Listed below are the density and bulk modulus of 15 crystals of space group R-3m, as calculated with r2SCAN in the unnamed code.

\begin{tabular}{lrr}
\hline
crystal & density (g/cm³) & bulk modulus (GPa) \\
\hline
TaV2B6 & 7.74 & 298.51 \\
Nb2Mo3 & 9.53 & 231.65 \\
InAlN2 & 6.76 & 223.99 \\
ZnCdO2 & 7.70 & 168.09 \\
AlGaAg2O4 & 6.80 & 167.30 \\
CuScO2 & 4.59 & 149.94 \\
HfNbSi2 & 7.58 & 137.47 \\
MgHgO2 & 8.00 & 107.32 \\
Cu3AgO2 & 6.48 & 84.56 \\
SiGe & 3.91 & 84.55 \\
Ca3MgC4N8 & 2.34 & 80.88 \\
MgSn3C4N8 & 3.81 & 71.32 \\
SiSn4 & 5.21 & 48.67 \\
Sn2SeS3 & 4.65 & 43.07 \\
Li5Zr2 & 2.57 & 24.51 \\
\hline
\end{tabular}

The highest bulk modulus in the table belongs to TaV2B6, at 298.51 GPa, and the lowest to Li5Zr2, at 24.51 GPa. As a tendency, density and bulk modulus rise together. Entries with a higher density generally show a higher bulk modulus. Not every pair follows this. MgHgO2 has a higher density than InAlN2, 8.00 g/cm³ against 6.76 g/cm³, yet its bulk modulus is lower: 107.32 GPa against 223.99 GPa. Likewise, Cu3AgO2 has a higher density than CuScO2 (6.48 g/cm³ and 4.59 g/cm³, respectively), while its bulk modulus is lower than that of CuScO2 (84.56 GPa against 149.94 GPa). For the crystals that contain tin, 3 in number, the mean bulk modulus is 54.35 GPa. The rest come to 146.56 GPa.